Results for antimony-doped crystals: density of states near the Fermi level and distance to the site's neighbours

Using the unnamed code with rVV10, I calculated the density of states near the Fermi level and distance to the site's neighbours of 10 antimony-doped crystals, and these are the values.

| crystal | crystal structure | defect | DOS within 0.4 eV of the Fermi level (states/eV per atom) | mean distance to neighbours (Å) |
|---|---|---|---|---|
| TiTe2 | CdI2 type | Sb-doped, cell of 27 atoms | 0.545 | 2.993 |
| HfTe2 | CdI2 type | Sb-doped, cell of 27 atoms | 0.279 | 2.900 |
| ZrTiSe4 | P2/m | Sb-doped, cell of 24 atoms | 0.364 | 2.879 |
| PtSnSe4 | P-3m1 | Sb-doped, cell of 24 atoms | 0.284 | 2.837 |
| Ta2MoTe2Se4 | P3m1 | Sb-doped, cell of 36 atoms | 0.640 | 2.820 |
| VWTe2Se2 | P-6m2 | Sb-doped, cell of 24 atoms | 0.424 | 2.805 |
| Pt5Te2Se8 | P3m1 | Sb-doped, cell of 45 atoms | 0.337 | 2.697 |
| NbS2 | P6_3/mmc | Sb-doped, cell of 24 atoms | 0.605 | 2.672 |
| TaS2 | R-3m | Sb-doped, cell of 24 atoms | 0.438 | 2.621 |
| TaWO4 | P-6m2 | Sb-doped, cell of 24 atoms | 0.215 | 2.318 |

The highest density of states near the Fermi level I found is that of Sb-doped Ta2MoTe2Se4 (0.640 states/eV per atom). The lowest density of states near the Fermi level is that of Sb-doped TaWO4 (0.215 states/eV per atom). In this table I see no clear relation between the distance to the site's neighbours and the density of states near the Fermi level.